This table collects the calculated band gap, volume per atom and lattice parameter b of 9 crystals of space group P2_1/m that contain oxygen. GPAW serves for all calculations, which use PBE. With PBE, band gaps typically come out smaller than in experiment. PBE usually gives volumes slightly larger than measured, and so densities slightly too low.

| crystal | band gap (eV) | volume per atom (Å³) | b (Å) |
|---|---|---|---|
| ZrHfO4 | 4.26 | 11.386 | 3.609 |
| MgSn2O3 | 1.21 | 18.834 | 3.978 |
| LaLuO3 | 3.95 | 14.834 | 3.774 |
| BaCNClO | 5.38 | 20.147 | 4.537 |
| WMoO6 | 0.16 | 14.461 | 5.311 |
| HfSiO4 | 4.57 | 11.086 | 3.634 |
| ZrGeO4 | 3.66 | 11.988 | 3.715 |
| ZrTiO4 | 2.83 | 11.109 | 3.444 |
| RbHO | 2.99 | 18.367 | 4.239 |

A larger volume per atom mostly goes with a larger lattice parameter b in this set. One exception is MgSn2O3: its volume per atom is larger than that of WMoO6 (18.834 Å³ against 14.461 Å³), yet its lattice parameter b is smaller (3.978 Å against 5.311 Å).